Calculations with r2SCAN+D3(BJ) in the unnamed code gave the mean nearest-neighbour distance and effective electron mass listed here for 13 crystals of three elements.

\begin{tabular}{lrrr}
\hline
crystal & structure & mean nearest-neighbour distance (Å) & electron mass (mₑ) \\
\hline
BiSbTe3 & Cm & 3.03 & 0.12 \\
BiSBr & Pnma & 2.75 & 0.43 \\
BiSbSe3 & C2/m & 2.68 & 0.19 \\
InGeTe3 & R-3 & 2.63 & 0.11 \\
In2SeS & P6\_3mc & 2.58 & 0.15 \\
ZrHfSe6 & P-1 & 2.53 & 0.42 \\
Si2SeS3 & P-3m1 & 2.33 & 0.39 \\
As3PS6 & Pm & 2.24 & 0.30 \\
GaAuF4 & Cmmm & 1.97 & 0.63 \\
ThGeO4 & I4\_1/a & 1.87 & 0.68 \\
SiCO4 & P-6m2 & 1.42 & 0.69 \\
LiC2N3 & Cmcm & 1.36 & 1.03 \\
H4SeC7 & Pbca & 1.23 & 2.53 \\
\hline
\end{tabular}

Where the mean nearest-neighbour distance was larger, the effective electron mass was usually smaller. BiSBr and In2SeS went against this. BiSBr had the larger mean nearest-neighbour distance, 2.75 Å against 2.58 Å, but its effective electron mass, 0.43 mₑ, was larger than the 0.15 mₑ of In2SeS. A further exception appeared when ZrHfSe6 was compared with As3PS6. Despite the larger mean nearest-neighbour distance of ZrHfSe6 (2.53 Å, against 2.24 Å for As3PS6), the effective electron mass of ZrHfSe6 came out larger: 0.42 mₑ for ZrHfSe6 and 0.30 mₑ for As3PS6.